## Results for crystals that contain fluorine: shear modulus, density, band gap and Debye temperature

Here we collect shear modulus, density, band gap and Debye temperature of 11 crystals that contain fluorine, each value calculated with PBE using GPAW 26.7.0.

| crystal | structure | shear modulus (GPa) | density (g/cm³) | band gap (eV) | elastic Debye temperature (K) |
|---|---|---|---|---|---|
| AlInF6 | R-3 | 34 | 4.03 | 5.139 | 402 |
| Na4BrF3 | Pm-3m | 19 | 2.69 | 4.979 | 338 |
| BaCa2F6 | Immm | 27 | 3.80 | 6.743 | 350 |
| BaPbF4 | R-3m | 22 | 6.06 | 4.673 | 240 |
| Cs2NaYF6 | Fm-3m | 16 | 4.22 | 6.919 | 242 |
| Na4Br3F | Pm-3m | 13 | 2.95 | 4.180 | 235 |
| CsRbGeF6 | F-43m | 7 | 3.69 | 5.945 | 171 |
| CsSrF3 | cubic perovskite | 19 | 4.09 | 6.208 | 256 |
| Cs2SnF6 | P-3m1 | 8 | 4.44 | 5.476 | 163 |
| KMnF3 | cubic perovskite | 26 | 3.27 | 2.366 | 380 |
| CaPbF4 | R-3m | 26 | 5.61 | 4.596 | 283 |

Among these crystals, AlInF6 shows the highest shear modulus (34 GPa), while CsRbGeF6 shows the lowest (7 GPa). The table shows the Debye temperature mostly following the shear modulus: higher shear modulus, higher Debye temperature. BaPbF4 and Na4BrF3 do not fit the tendency. With the higher shear modulus (22 GPa against 19 GPa), BaPbF4 still has the lower Debye temperature (240 K against 338 K). Averaged over the 4 crystals that contain caesium, the shear modulus is 12 GPa, against 24 GPa for the rest.